### Computed density of states near the Fermi level, net spin moment per atom and work function across films that contain manganese

Below are 11 films that contain manganese with their density of states near the Fermi level, net spin moment per atom and work function. All values were calculated in VASP 6.6.1 at the LDA level.

| crystal | crystal structure | film | DOS within 0.2 eV of the Fermi level (states/eV per atom) | net moment per atom (μB) | work function (eV) |
|---|---|---|---|---|---|
| MnRhP4(110) | P2/m | 9.7 Å | 0.5 | 0.06 | 5.27 |
| MnZn3Sn2S6(110) | – | 7 Å, Sn at the surface | 0.3 | 0.36 | 4.03 |
| MnFe2Si(110) | Heusler | 5.8 Å | 1.2 | 0.53 | 5.12 |
| Mn3P2Te(100) | – | 8 Å, Te at the surface | 0.9 | 0.81 | 4.70 |
| MnSi(001) | P2_13 | 4.4 Å | 0.8 | 0.97 | 4.66 |
| TiMnCo2(110) | Heusler | 8.0 Å | 0.7 | 0.98 | 4.75 |
| MnZnS2(110) | – | 7 Å, Mn at the surface | 0.5 | 1.07 | 4.46 |
| MnGe(001) | P2_13 | 4.6 Å | 0.8 | 1.07 | 4.65 |
| MnCrGa2(110) | Heusler | 8.2 Å | 0.9 | 1.11 | 4.98 |
| Mn5Ga3Pt2(110) | – | 9 Å, Pt at the surface | 0.7 | 1.43 | 5.18 |
| MnSe(001) | rock salt | 12.8 Å | 0.7 | 1.97 | 4.37 |

Of all entries, MnSe(001) shows the largest net spin moment per atom (1.97 μB) and MnRhP4(110) the smallest (0.06 μB). Between the work function and the net spin moment per atom there is no clear connection in this set.